The table lists the volumes per atom of 17 crystals that contain germanium, calculated with r2SCAN+rVV10 in VASP. Mean atomic masses follow directly from the formulas and are not calculation results.

| crystal | structure | mean atomic mass (u) | volume per atom (Å³) |
|---|---|---|---|
| GeSb4Te4 | P-3m1 | 118.90 | 31.012 |
| Ge2SnSb2Te6 | R3m | 115.74 | 30.698 |
| In2GeTe4 | R-3m | 116.10 | 30.158 |
| GaGeTe3 | P-31m | 105.03 | 29.967 |
| InGe2SbTe5 | P3m1 | 113.32 | 29.494 |
| GeBi2P2I2 | R-3m | 115.19 | 28.456 |
| GeTe | R-3m | 100.11 | 28.443 |
| Ge2As2Te5 | P-3m1 | 103.68 | 27.491 |
| InGeBi3Se7 | P3m1 | 113.93 | 27.149 |
| Ge3SnTeSe3 | Pm | 87.64 | 25.939 |
| TaSi3Ge2C2 | P3m1 | 54.31 | 14.809 |
| ZnGeO2 | P4mm | 42.50 | 14.345 |
| Co2NiPtGe4 | Pm | 82.77 | 13.791 |
| MgCdGe2O4 | P4mm | 43.25 | 13.207 |
| ZnGe2H6 | P2_1/c | 24.08 | 13.027 |
| Ni3PdSi3Ge | Pm | 54.92 | 12.921 |
| CoGe | P2_13 | 65.78 | 11.975 |

Crystals with a higher mean atomic mass tend to have a larger volume per atom as well. The trend does not hold for CoGe and ZnGeO2, among others: CoGe has the higher mean atomic mass of the two (65.78 u against 42.50 u) but a smaller volume per atom (11.975 Å³ against 14.345 Å³). The same kind of exception is seen for GeBi2P2I2 relative to GaGeTe3. The mean atomic mass of GeBi2P2I2 is higher at 115.19 u versus 105.03 u, yet its volume per atom of 28.456 Å³ is smaller than the 29.967 Å³ found for GaGeTe3. GeSb4Te4 has the largest volume per atom (31.012 Å³) and CoGe the smallest volume per atom (11.975 Å³). The 8 crystals that contain tellurium have a mean volume per atom of 29.150 Å³, the others one of 16.631 Å³.